For 8 crystals of space group P4mm, the density and volume per atom were calculated with PBE using VASP 6.6.1, and the results are collected in the table below. The mean atomic mass is derived from the formula alone and is included for reference.

| crystal | mean atomic mass (u) | density (g/cm³) | volume per atom (Å³) |
|---|---|---|---|
| PrAu2As3 | 126.60 | 9.08 | 23.15 |
| DyBe | 85.76 | 8.14 | 17.49 |
| Ge4N | 60.91 | 5.51 | 18.34 |
| Si2Sn5 | 92.82 | 4.80 | 32.11 |
| Sb2Se3 | 96.09 | 4.56 | 35.01 |
| Lu2SiBr2 | 107.57 | 4.14 | 43.12 |
| B3F2 | 14.09 | 2.35 | 9.97 |
| MgBe | 16.66 | 1.25 | 22.08 |

As a rule, though not in every case, the volume per atom is larger where the mean atomic mass is higher. For PrAu2As3 and Sb2Se3 the pattern is reversed: PrAu2As3 has the higher mean atomic mass (126.60 u vs 96.09 u) but the smaller volume per atom (23.15 Å³ vs 35.01 Å³). At 43.12 Å³, the volume per atom of Lu2SiBr2 is the largest in the set. At the other end, B3F2 has a volume per atom of 9.97 Å³.